# Crystals that contain selenium and their minimum direct gaps

Below you'll find the minimum direct gaps of 11 crystals that contain selenium. Everything was calculated in GPAW at the SCAN level. The atomic positions and cells were relaxed with r2SCAN first. The mean atomic mass follows directly from the chemical formula, so no calculation was needed for it.

| crystal | structure | minimum direct gap (eV) | mean atomic mass (u) |
|---|---|---|---|
| Na2Al2SeS3 | C2 | 4.0 | 34.39 |
| Al2Ag2SeS3 | C2 | 2.2 | 55.61 |
| K6ZnSe4 | P6_3mc | 2.0 | 55.99 |
| ZnCd3SeS3 | Pm | 1.5 | 72.22 |
| Zn3CdSe4 | P-4m2 | 1.4 | 78.05 |
| AlAuSeS | Cc | 2.2 | 83.75 |
| HfZnCu2Se4 | I-42m | 1.1 | 85.86 |
| Ge2TeSe | Cm | 0.8 | 87.96 |
| CdSe | wurtzite | 1.0 | 95.69 |
| ZnHg3SeS3 | Pm | 0.2 | 105.29 |
| ZnPb3SeS3 | Pm | 1.7 | 107.77 |

Crystals with a higher mean atomic mass mostly have a smaller minimum direct gap. One exception is ZnPb3SeS3 against HfZnCu2Se4: ZnPb3SeS3 has the higher mean atomic mass (107.77 u versus 85.86 u), but its minimum direct gap is larger, 1.7 eV versus 1.1 eV. AlAuSeS and ZnCd3SeS3 don't follow it either: AlAuSeS has the higher mean atomic mass, 83.75 u to 72.22 u for ZnCd3SeS3, but a minimum direct gap of 2.2 eV, which is larger than the 1.5 eV of ZnCd3SeS3.